## Crystals of space group Pm: formation energy and Poisson's ratio

For 9 crystals of space group Pm, the table gives the formation energy and Poisson's ratio obtained from SevenNet-0 calculations in SevenNet.

| crystal | formation energy (eV/atom) | Poisson's ratio |
|---|---|---|
| Bi4IBr3O4 | -1.081 | 0.303 |
| Co3IrSi3Ge | -0.517 | 0.354 |
| Al3BAs2P2 | -0.331 | 0.316 |
| Cu3Ag9Sn4 | 0.005 | 0.432 |
| InAg7AuSn | 0.019 | 0.431 |
| PdPt2IrSi4 | -0.662 | 0.430 |
| NiCu4AgSn2 | -0.007 | 0.408 |
| ZrHf2TiSi4 | -0.848 | 0.315 |
| CoNiPt2Si4 | -0.626 | 0.387 |

Crystals with a higher Poisson's ratio mostly have a higher formation energy as well. The tendency does not hold for PdPt2IrSi4 and Al3BAs2P2. Of the two, PdPt2IrSi4 has the higher Poisson's ratio (0.430 against 0.316), while its formation energy is lower: -0.662 eV/atom against -0.331 eV/atom. Among these crystals, Cu3Ag9Sn4 has the highest Poisson's ratio, at 0.432, while Bi4IBr3O4 has the lowest, at 0.303.